We ran PBE calculations in VASP on 13 crystals that contain manganese, and what you see in the table are the resulting volume per atom and maximum atomic spin moment. The mean atomic mass column is just worked out from the formula of each crystal.

| crystal | volume per atom (Å³) | max. spin moment of an atom (μB) | mean atomic mass (u) |
|---|---|---|---|
| MnCoBi4 (P2/m) | 24.89 | 3.1 | 158 |
| MnAlPt2 (Heusler) | 14.86 | 3.8 | 118 |
| MnGaCuPt (F-43m) | 14.22 | 3.6 | 96 |
| Y10MnCd3 (P6_3/mmc) | 28.08 | 1.2 | 92 |
| Mn2CoCuSn2 (P-6m2) | 15.46 | 3.3 | 78 |
| Mn4Si3Sb5 (P-4m2) | 17.73 | 3.0 | 76 |
| Rb2MnInP2 (Cmce) | 34.56 | 3.6 | 67 |
| Y2Mn12As7 (P-3) | 14.88 | 2.8 | 65 |
| Lu2Mn3Si6 (Cmmm) | 16.03 | 2.6 | 62 |
| YMn8Zn3 (I4_1/amd) | 13.26 | 0.6 | 60 |
| MnFe3Co2 (P4/mmm) | 11.40 | 2.8 | 57 |
| YMn3CoB (P6/mmm) | 13.20 | 2.0 | 54 |
| MnAl4 (Im-3m) | 17.78 | 1.0 | 33 |

There's a tendency here. Where the maximum atomic spin moment is larger, the mean atomic mass is usually higher as well. If you compare Y2Mn12As7 with Y10MnCd3, it goes against the trend. Y2Mn12As7 has the larger maximum atomic spin moment (2.8 μB against 1.2 μB), and still its mean atomic mass (65 u) is lower than that of Y10MnCd3 (92 u). We can write down one more exception with Rb2MnInP2 and MnCoBi4. The maximum atomic spin moment is larger for Rb2MnInP2, 3.6 μB compared with 3.1 μB for MnCoBi4. For mean atomic mass, though, the value of Rb2MnInP2, 67 u, is lower than the value of MnCoBi4, 158 u. Take the 4 crystals that contain yttrium. Their mean maximum atomic spin moment is 1.6 μB. For the remaining crystals it's 3.0 μB.